### Results for crystals that contain titanium: formation energy and mean nearest-neighbour distance

Below are the formation energy and mean nearest-neighbour distance for 10 crystals that contain titanium. I obtained every value from PBE calculations run in VASP 6.6.1.

```
crystal             formation energy (eV/atom)  mean nearest-neighbour distance (Å)
TiAl5 (P-3m1)                            −0.08                                 2.82
TiTaSi4 (Amm2)                           −0.42                                 2.52
Ti3SnS8 (P-4m2)                          −0.75                                 2.43
Ti4AlC3 (P6_3/mmc)                       −0.84                                 2.20
Ba3Ti2NbO9 (P-3m1)                       −3.03                                 2.19
TiNbC (P3m1)                             −0.59                                 2.15
HfTiVN3 (C2/c)                           −1.47                                 2.11
HfTi3N2 (Amm2)                           −1.29                                 2.11
ZrTiZn2O6 (R-3)                          −2.45                                 1.99
YTiSO6 (P312)                            −2.18                                 1.85
```

TiAl5 comes out with the highest formation energy in the table, −0.08 eV/atom, while the lowest formation energy, −3.03 eV/atom, belongs to Ba3Ti2NbO9. As far as I can see, the mean nearest-neighbour distance tends to follow the formation energy: where the formation energy is higher, the mean nearest-neighbour distance is usually larger too.

The trend does not hold for HfTiVN3 and Ba3Ti2NbO9. Although the formation energy of HfTiVN3 is higher (−1.47 eV/atom compared with −3.03 eV/atom), its mean nearest-neighbour distance of 2.11 Å is smaller than the 2.19 Å of Ba3Ti2NbO9. Among the crystals that contain oxygen, 3 in all, the formation energy averages −2.55 eV/atom, against −0.78 eV/atom for the others.